Table of mean nearest-neighbour distance, elastic constant C33 and elastic constant C12 for crystals of three elements

Below are the mean nearest-neighbour distance, elastic constant C33 and elastic constant C12 for 10 crystals of three elements. I obtained every value from optB88-vdW calculations run in CP2K 2026.2.

| crystal | structure | mean nearest-neighbour distance (Å) | C33 (GPa) | C12 (GPa) |
|---|---|---|---|---|
| Sn3Se5S | P3m1 | 2.756 | 28.06 | 27 |
| SiSeS | P3m1 | 2.405 | 37.14 | 42 |
| WMoTe4 | P-6m2 | 2.768 | 39.73 | 31 |
| ZrSeS | P3m1 | 2.625 | 39.89 | 27 |
| WTeS | P6_3mc | 2.552 | 53.36 | 40 |
| ReTeS | R3m | 2.528 | 61.18 | 26 |
| TaReS4 | P-6m2 | 2.441 | 73.06 | 98 |
| LaAgO2 | R-3m | 2.167 | 185.68 | 58 |
| TaVMo | P3m1 | 2.686 | 265.38 | 173 |
| GaAgO2 | R-3m | 2.052 | 394.47 | 83 |

I see a general tendency for a higher elastic constant C12 to go with a higher elastic constant C33. I note an exception in SiSeS compared with ReTeS: its elastic constant C12 is higher (42 GPa versus 26 GPa), while its elastic constant C33 is lower (37.14 GPa versus 61.18 GPa). For the 6 entries that contain sulfur, I get a mean elastic constant C12 of 43 GPa. The other crystals give a mean of 86 GPa. TaVMo comes out with the highest elastic constant C12 in the table, 173 GPa, while the lowest elastic constant C12, 26 GPa, belongs to ReTeS.